# Overview of lattice parameters a in crystals with the cubic perovskite structure

Values of lattice parameters a were calculated for 11 crystals with the cubic perovskite structure using LDA in VASP 6.6.1 and are tabulated here. Unlike the other columns, the mean atomic mass follows from the formula alone.

| crystal | mean atomic mass (u) | a (Å) |
|---|---|---|
| CsPbBr3 | 115.96 | 5.7865 |
| CsPbCl3 | 89.29 | 5.5320 |
| CsPbF3 | 79.42 | 4.7283 |
| NaMoSe3 | 71.17 | 4.9084 |
| BaInH3 | 51.03 | 4.1911 |
| NaWO3 | 50.97 | 3.8597 |
| BaCuH3 | 40.78 | 3.8175 |
| KBaH3 | 35.89 | 4.5629 |
| CsCaH3 | 35.20 | 4.4723 |
| NaNbO3 | 32.78 | 3.9523 |
| CaTiO3 | 27.19 | 3.8122 |

Ranked by lattice parameter a, the crystals largely follow the same ranking in mean atomic mass, but the match is not exact. The tendency does not hold for CsCaH3 and NaWO3. Although CsCaH3 has a larger lattice parameter a (4.4723 Å against 3.8597 Å), its mean atomic mass is lower (35.20 u against 50.97 u). KBaH3 and BaInH3 also run against the tendency. The lattice parameter a of KBaH3 is larger, at 4.5629 Å compared with 4.1911 Å, but its mean atomic mass, 35.89 u, is lower than that of BaInH3 (51.03 u). CsPbBr3 shows the largest lattice parameter a in the table (5.7865 Å). The smallest lattice parameter a belongs to CaTiO3 (3.8122 Å). Replacing one element by the next heavier one in its group raises the lattice parameter a at every step: CsPbF3 4.7283 Å, CsPbCl3 5.5320 Å, CsPbBr3 5.7865 Å. Crystals that contain lead, 3 in total, average 5.3489 Å in lattice parameter a, compared with 4.1970 Å for the remaining ones.